### A table of distance to the site's neighbours and change in volume per atom for point defects in crystals that contain oxygen

We report the distance to the site's neighbours and change in volume per atom of 7 point defects in crystals that contain oxygen, calculated at the PET-OMat-S level with UPET.

| crystal | crystal structure | defect | mean distance to neighbours (Å) | change in volume (%) |
|---|---|---|---|---|
| ScNbO4 | P2/c | La-doped, cell of 24 atoms | 2.39 | 4.52 |
| MgAl2O4 | Cmcm | As-doped, cell of 70 atoms | 2.12 | 1.84 |
| SnO2 | rutile | 25% N, +3% biaxial strain in the (001) plane | 2.14 | 1.83 |
| GaBiO3 | R3c | 16.7% N | 2.11 | 1.55 |
| Sr2HfSnO6 | I4/m | In-doped, cell of 40 atoms | 2.15 | 0.82 |
| BaSrTi2O6 | I4mm | 16.7% N | 2.04 | 0.09 |
| LiNbO3 | R3c | Ni-doped, cell of 40 atoms | 2.10 | −0.38 |

The change in volume per atom is largest for La-doped ScNbO4 (4.52 %) and smallest for Ni-doped LiNbO3 (−0.38 %). As a general tendency, the change in volume per atom is larger in crystals whose distance to the site's neighbours is larger. In-doped Sr2HfSnO6 and As-doped MgAl2O4 go against this trend: In-doped Sr2HfSnO6 has the larger distance to the site's neighbours of the two (2.15 Å against 2.12 Å), yet its change in volume per atom is smaller (0.82 % against 1.84 %).